Calculations with HSE03 in the unnamed plane-wave code supply the mean nearest-neighbour distance and band gap of 11 crystals that contain copper, which the following table sets side by side. The formula alone fixes the mean atomic mass, so this column is not a computed result.

| crystal | structure | mean nearest-neighbour distance (Å) | mean atomic mass (u) | band gap (eV) |
|---|---|---|---|---|
| CuCSN | R3m | 1.4756 | 30.41 | 3.305 |
| AlCuO2 | R-3m | 1.8736 | 30.63 | 3.214 |
| Cu2AgC3S3N3 | Cm | 1.5000 | 34.10 | 3.085 |
| CuAg2C3S3N3 | Cm | 1.5249 | 37.79 | 3.039 |
| CaCu2SnSe3S | Cm | 2.4552 | 69.36 | 1.407 |
| CdCu2SnSe3S | Cm | 2.4183 | 78.40 | 0.630 |
| ZnCu2SnSe3S | Cm | 2.3844 | 72.52 | 0.611 |
| InCuSn | R-3m | 2.7539 | 99.03 | 0.000 |
| CuAgSn | R-3m | 2.6259 | 96.71 | 0.000 |
| InCu2N | R-3m | 2.2699 | 63.98 | 0.000 |
| CuAuSn | R-3m | 2.6164 | 126.41 | 0.000 |

Crystals with a larger mean nearest-neighbour distance mostly have a higher mean atomic mass as well. The trend does not hold for AlCuO2 and Cu2AgC3S3N3. The mean nearest-neighbour distance of AlCuO2 (1.8736 Å) exceeds that of Cu2AgC3S3N3 (1.5000 Å), while the mean atomic mass of AlCuO2 (30.63 u) is lower than the 34.10 u of Cu2AgC3S3N3. Between CuCSN, at 1.4756 Å, and InCuSn, at 2.7539 Å, lie the mean nearest-neighbour distances of all the other crystals.